## Mean nearest-neighbour distance and density of crystals of space group Imm2 that contain carbon

I ran LDA calculations in CP2K for 16 crystals of space group Imm2 that contain carbon. The table gives their mean nearest-neighbour distance and density.

| crystal | mean nearest-neighbour distance (Å) | density (g/cm³) |
|---|---|---|
| GeSn2C2 | 2.01 | 6.27 |
| Si2Ge2PbC | 2.10 | 6.16 |
| Ge2C | 2.03 | 6.09 |
| Ge3C2 | 2.05 | 6.00 |
| ZrSi2Ge2C | 2.08 | 4.53 |
| Si2SnC3 | 1.81 | 4.27 |
| Si5Ge2C3 | 1.98 | 4.10 |
| Si5Ge4C | 2.18 | 4.09 |
| Si7Ge3C4 | 1.99 | 4.08 |
| Si7Ge4C3 | 2.12 | 4.04 |
| Si4SnC | 2.18 | 3.79 |
| Si5GeC4 | 1.92 | 3.75 |
| Si4GeC | 2.16 | 3.31 |
| Si3C2 | 1.95 | 3.08 |
| Si8GeC | 2.23 | 2.93 |
| Si5C | 2.04 | 2.67 |

The largest mean nearest-neighbour distance belongs to Si8GeC, with 2.23 Å. The smallest belongs to Si2SnC3, with 1.81 Å. Sorting by mean nearest-neighbour distance doesn't bring the density into any clear order.